Computed bulk modulus, minimum optical phonon frequency and shear modulus for crystals that contain tungsten

We calculated the bulk modulus, minimum optical phonon frequency and shear modulus of 19 crystals that contain tungsten with SevenNet-l3i5, using SevenNet, and list them in the following table. Mean atomic masses follow directly from the formulas and are not calculation results.

\begin{tabular}{lrrrrr}
\hline
crystal & structure & bulk modulus (GPa) & mean atomic mass (u) & min. optical phonon at Γ (cm⁻¹) & shear modulus (GPa) \\
\hline
CoNi2WSi8 & P2/m & 144 & 48.74 & -45.67 & 28 \\
W2SiGeO8 & Cmm2 & 227 & 49.70 & 129.33 & 101 \\
ReW3O12 & P4/mmm & 225 & 58.11 & -43.08 & 114 \\
MnCo2WP2 & Pmn2\_1 & 227 & 69.77 & 82.87 & 66 \\
TiAlCo8W2 & P3m1 & 211 & 76.17 & 29.15 & 59 \\
WMoN2 & Pmm2 & 340 & 76.95 & 39.50 & 85 \\
WMoN2 & Pmma & 348 & 76.95 & -91.39 & 132 \\
W3Si5Ge & Fmm2 & 222 & 84.95 & 67.45 & 97 \\
Ti4AlW2Sn & R-3m & 152 & 88.11 & 65.86 & 12 \\
Co2ReWP2 & Pmn2\_1 & 254 & 91.64 & 67.95 & 61 \\
ZrTaW2Si4 & Pm & 206 & 94.02 & 79.14 & 62 \\
TaWCN & Pmm2 & 308 & 97.70 & 80.77 & 143 \\
HfWSiC & R3m & 191 & 100.61 & 104.24 & 62 \\
TaFe2W & Heusler & 224 & 119.12 & 36.10 & 28 \\
Pd4W & I4/m & 201 & 121.90 & 116.90 & 55 \\
CuIrW2 & Pmm2 & 284 & 155.86 & 49.98 & 56 \\
Ta2IrW & Heusler & 270 & 184.49 & 21.44 & 42 \\
Re2W3 & R-3m & 339 & 184.79 & 106.43 & 89 \\
PtW & Pmma & 295 & 189.46 & 45.65 & 73 \\
\hline
\end{tabular}

Compared across the table, mean atomic mass and minimum optical phonon frequency follow no evident pattern. The phonon frequencies in the table include negative values. These stand for imaginary frequencies, which show that the structure is not stable in this form.